Films that contain oxygen, with calculated band gap, electron affinity and ionisation energy

This page collects calculated values of band gap, electron affinity and ionisation energy for 21 films that contain oxygen. All calculations were carried out in VASP with PBE. The crystal structures used here had previously been relaxed with LDA.

| crystal | crystal structure | film | band gap (eV) | electron affinity (eV) | ionisation energy (eV) |
|---|---|---|---|---|---|
| ZrO2(010) | P2_1/c | 10.4 Å | 1.92 | 1.56 | 3.5 |
| Ag2O(111) | Pn-3m | 10.7 Å | 0.45 | 4.40 | 4.8 |
| Al2CO(11-20) | P-6m2 | 6.9 Å | 2.38 | 2.84 | 5.2 |
| Mg3Cd2O5(110) | – | 8 Å, Cd at the surface | 0.96 | 4.27 | 5.2 |
| MgO(110) | – | 8 Å, Mg at the surface | 2.88 | 2.52 | 5.4 |
| ZnO(100) | P4_2/mnm | 8.3 Å | 1.16 | 4.27 | 5.4 |
| Sc2TiSiO7(010) | Cm | 12.9 Å | 3.90 | 2.32 | 6.2 |
| TiO2(001) | – | 9 Å, O at the surface | 2.53 | 3.78 | 6.3 |
| Ta2O5(110) | Cmmm | 11.0 Å | 2.50 | 3.97 | 6.5 |
| NaNbO3(11-20) | R3c | 10.8 Å | 2.66 | 3.86 | 6.5 |
| NaCNO(11-20) | R3m | 3.5 Å | 4.91 | 1.64 | 6.6 |
| Ga3InO6(100) | – | 12 Å, In at the surface | 2.32 | 4.24 | 6.6 |
| TaNO(001) | P2_1/c | 5.1 Å | 1.97 | 4.86 | 6.8 |
| MgGeO3(11-20) | R-3 | 9.8 Å | 2.79 | 4.12 | 6.9 |
| Ga2O3(100) | – | 12 Å, Ga at the surface | 2.45 | 4.49 | 6.9 |
| MgV2O6(110) | C2/m | 12.7 Å | 2.54 | 4.72 | 7.3 |
| HfTiO4(010) | Pc | 14.7 Å | 2.69 | 4.62 | 7.3 |
| LiAsO3(11-20) | R-3 | 9.6 Å | 2.95 | 4.48 | 7.4 |
| TiSiO4(010) | Cmmm | 15.6 Å | 0.90 | 6.55 | 7.5 |
| NbBO4(110) | I4_1/amd | 6.5 Å | 2.85 | 4.96 | 7.8 |
| GeO2(0001) | P3_121 | 9.4 Å | 2.97 | 5.09 | 8.1 |

There is a general tendency for the electron affinity to increase along with the ionisation energy, with some departures from it. NaCNO(11-20) and Ag2O(111) run counter to this tendency. NaCNO(11-20) has the higher ionisation energy of the two, 6.6 eV against 4.8 eV, but a smaller electron affinity, 1.64 eV against 4.40 eV.